For 7 crystals of space group P4/mmm, the bulk modulus, formation energy, volume per atom and transverse speed of sound were calculated with SevenNet-0. The calculations were performed with SevenNet 0.13.0, and the results are collected in the table.

| crystal | bulk modulus (GPa) | formation energy (eV/atom) | volume per atom (Å³) | transverse speed of sound (km/s) |
|---|---|---|---|---|
| HfTa2NbMo4 | 208.70 | -0.256 | 17.292 | 1.55 |
| TaRhIr2 | 306.62 | -0.683 | 15.046 | 1.84 |
| ZrHfGe2 | 106.11 | -0.669 | 20.453 | 1.92 |
| GePb3S4 | 47.33 | -0.410 | 25.654 | 1.99 |
| ZrHfN2 | 269.83 | -1.746 | 11.998 | 3.09 |
| Y3InP2N2 | 107.11 | -0.961 | 19.219 | 3.20 |
| TiCrN2 | 319.17 | -1.128 | 9.334 | 3.94 |

The highest transverse speed of sound in the table is found for TiCrN2, at 3.94 km/s, and the lowest for HfTa2NbMo4, at 1.55 km/s. In general, a higher formation energy is accompanied by a lower transverse speed of sound. Counter to this tendency, the transverse speed of sound of GePb3S4 (1.99 km/s) is higher than that of TaRhIr2 (1.84 km/s), even though the formation energy of GePb3S4 is higher (-0.410 eV/atom vs -0.683 eV/atom). Among the crystals in the table, 3 contain nitrogen. Their mean transverse speed of sound is 3.41 km/s, while that of the others is 1.82 km/s.